For 10 films that contain bismuth, the density of states near the Fermi level, work function and surface energy were computed at the r2SCAN level with VASP 6.6.1. The results are collected in the table.

| crystal | crystal structure | film | DOS within 0.2 eV of the Fermi level (states/eV per atom) | work function (eV) | surface energy (J/m²) |
|---|---|---|---|---|---|
| Ni3Sn2Bi2(001) | C2/m | 10.5 Å | 0.5 | 4.233 | 0.430 |
| AgSnBi(11-20) | R-3m | 4.5 Å | 0.5 | 4.353 | 0.490 |
| LaBi(001) | rock salt | 19.7 Å | 0.1 | 3.790 | 0.512 |
| ThBiSe(100) | P4/nmm | 10.8 Å | 0.5 | 3.852 | 0.518 |
| CaBi2(001) | Cmcm | 6.8 Å | 0.9 | 3.971 | 0.661 |
| AgPtBi2(11-20) | P-3m1 | 8.9 Å | 0.4 | 4.366 | 0.670 |
| GaNiIrBi(100) | Pmn2_1 | 3.9 Å | 0.5 | 4.065 | 0.836 |
| Ni3Sn3Bi(010) | Cm | 10.2 Å | 0.6 | 4.469 | 0.982 |
| Ti2TaBi(110) | P4/mmm | 9.8 Å | 0.9 | 4.219 | 1.277 |
| Hf4BiAsP2(11-20) | P-6m2 | 7.5 Å | 0.5 | 4.080 | 1.622 |

Of all entries, the work function is largest for Ni3Sn3Bi(010) (4.469 eV) and smallest for LaBi(001) (3.790 eV). Within this set of crystals, the density of states near the Fermi level shows no evident dependence on the work function. A close match in the work function is found between Ni3Sn2Bi2(001) and Ti2TaBi(110) (4.233 eV and 4.219 eV). Their densities of states near the Fermi level, 0.5 states/eV per atom and 0.9 states/eV per atom, are clearly apart.